# Volume per atom, lattice parameter b and density of crystals of space group C222 that contain germanium

We calculate the volume per atom, lattice parameter b and density of 11 crystals of space group C222 that contain germanium. We use PBE and run the calculations in CP2K. The table below shows the results.

<table>
<tr><th>crystal</th><th>volume per atom (Å³)</th><th>b (Å)</th><th>density (g/cm³)</th></tr>
<tr><td>Ge2BiSb3S8</td><td>24.26</td><td>10.98</td><td>4.77</td></tr>
<tr><td>Zr2GeO6</td><td>22.89</td><td>10.20</td><td>2.83</td></tr>
<tr><td>Hf2GeO6</td><td>22.01</td><td>10.10</td><td>4.41</td></tr>
<tr><td>Ti2GeO6</td><td>19.31</td><td>9.77</td><td>2.53</td></tr>
<tr><td>ZrTiSi3Ge</td><td>16.03</td><td>8.88</td><td>5.11</td></tr>
<tr><td>HfTi2TaSi4Ge4</td><td>15.86</td><td>8.81</td><td>7.48</td></tr>
<tr><td>ZrTi2NbSi6Ge2</td><td>15.51</td><td>8.77</td><td>5.30</td></tr>
<tr><td>Ta2NbGe6</td><td>16.59</td><td>8.70</td><td>9.91</td></tr>
<tr><td>Ti2TaVSi4Ge4</td><td>14.92</td><td>8.67</td><td>6.78</td></tr>
<tr><td>Ge2CO6</td><td>13.46</td><td>8.61</td><td>3.47</td></tr>
<tr><td>Ti2Si3Ge</td><td>14.78</td><td>8.40</td><td>4.73</td></tr>
</table>

The volume per atom and the lattice parameter b tend to rise together. A larger volume per atom usually goes with a larger lattice parameter b. An exception is Ta2NbGe6 against HfTi2TaSi4Ge4: Ta2NbGe6 has the larger volume per atom of the two (16.59 Å³ against 15.86 Å³), yet its lattice parameter b of 8.70 Å is smaller than that of HfTi2TaSi4Ge4 (8.81 Å). Go down the group in the series Ti2GeO6 9.77 Å, Zr2GeO6 10.20 Å, Hf2GeO6 10.10 Å. The lattice parameter b goes up and down. The 5 crystals that contain silicon have a mean lattice parameter b of 8.71 Å. The others have a mean of 9.73 Å.